## Calculated densities of states near the Fermi level for crystals that contain bismuth

The values in the following table are the densities of states near the Fermi level of 9 crystals that contain bismuth. I obtained them from vdW-DF-cx calculations carried out in Quantum ESPRESSO. The structures used here had been relaxed beforehand with PBE+D3(BJ), not with the method of the calculations themselves. Mean atomic masses are taken from the formula of each crystal. They are not calculated results.

```json
[
  {"crystal": "InBiNF", "structure": "P3m1", "DOS within 0.2 eV of the Fermi level (states/eV per atom)": 0.178, "mean atomic mass (u)": 89.20},
  {"crystal": "NbBiC2", "structure": "P6_3mc", "DOS within 0.2 eV of the Fermi level (states/eV per atom)": 0.192, "mean atomic mass (u)": 81.48},
  {"crystal": "InBi", "structure": "P4/nmm", "DOS within 0.2 eV of the Fermi level (states/eV per atom)": 0.260, "mean atomic mass (u)": 161.90},
  {"crystal": "AlPd3Bi2Br2", "structure": "I-4m2", "DOS within 0.2 eV of the Fermi level (states/eV per atom)": 0.319, "mean atomic mass (u)": 115.50},
  {"crystal": "AlPd3Bi2I2", "structure": "I-4m2", "DOS within 0.2 eV of the Fermi level (states/eV per atom)": 0.385, "mean atomic mass (u)": 127.25},
  {"crystal": "AuBiNF", "structure": "P3m1", "DOS within 0.2 eV of the Fermi level (states/eV per atom)": 0.430, "mean atomic mass (u)": 109.74},
  {"crystal": "BiSe2", "structure": "P6_3/mmc", "DOS within 0.2 eV of the Fermi level (states/eV per atom)": 0.790, "mean atomic mass (u)": 122.31},
  {"crystal": "BiI", "structure": "P6_3/mmc", "DOS within 0.2 eV of the Fermi level (states/eV per atom)": 1.022, "mean atomic mass (u)": 167.94},
  {"crystal": "BiI", "structure": "zinc blende", "DOS within 0.2 eV of the Fermi level (states/eV per atom)": 1.206, "mean atomic mass (u)": 167.94}
]
```

The highest density of states near the Fermi level in the table belongs to BiI (zinc blende) (1.206 states/eV per atom), the lowest to InBiNF (0.178 states/eV per atom). I see a general tendency for the density of states near the Fermi level to be higher in crystals whose mean atomic mass is higher. InBi has a higher mean atomic mass than AuBiNF (161.90 u against 109.74 u), yet its density of states near the Fermi level is lower: 0.260 states/eV per atom against 0.430 states/eV per atom.